**Tellurium interstitials: maximum shift of a host atom and defect formation energy**

The values of maximum shift of a host atom and defect formation energy in the table come from rev-vdW-DF2 calculations in VASP 6.6.1 on 12 tellurium interstitials.

```
crystal	crystal structure	defect	max. shift of a host atom (Å)	defect formation energy (eV)
GeSb2Te2Se2	R3m	Te interstitial, cell of 29 atoms	1.3	2.1
Ge2Sb2Te5	P-3m1	Te interstitial, cell of 37 atoms	1.1	2.2
GeSb2Te4	R3m	Te interstitial, cell of 29 atoms	1.1	2.3
PtTe	R-3m	Te interstitial, cell of 29 atoms	2.3	2.3
Mo4Te2SeS5	P3m1	Te interstitial, cell of 37 atoms	1.5	2.4
TaWTe4	P-6m2	Te interstitial, cell of 25 atoms	0.4	2.6
TaMoTe4	P-6m2	Te interstitial, cell of 25 atoms	1.3	2.9
PtTeSe	P-3m1	Te interstitial, cell of 25 atoms	1.8	3.0
MoTeSe	P-3m1	Te interstitial, cell of 25 atoms	2.5	3.5
NbWTe2S2	P-6m2	Te interstitial, cell of 25 atoms	1.2	3.6
WMoTe4	P-6m2	Te interstitial, −1.5% biaxial strain in the (0001) plane, cell of 25 atoms	0.4	4.2
WTe2	P6_3/mmc	Te interstitial, cell of 25 atoms	0.4	4.3
```

Averaged over the 4 crystals that contain tungsten, the maximum shift of a host atom comes to 0.6 Å, against 1.6 Å for the rest. Across the table, the defect formation energy gives no clear guide to the maximum shift of a host atom. All defects here carry no charge. Their energies assume that atoms are exchanged with the pure elements.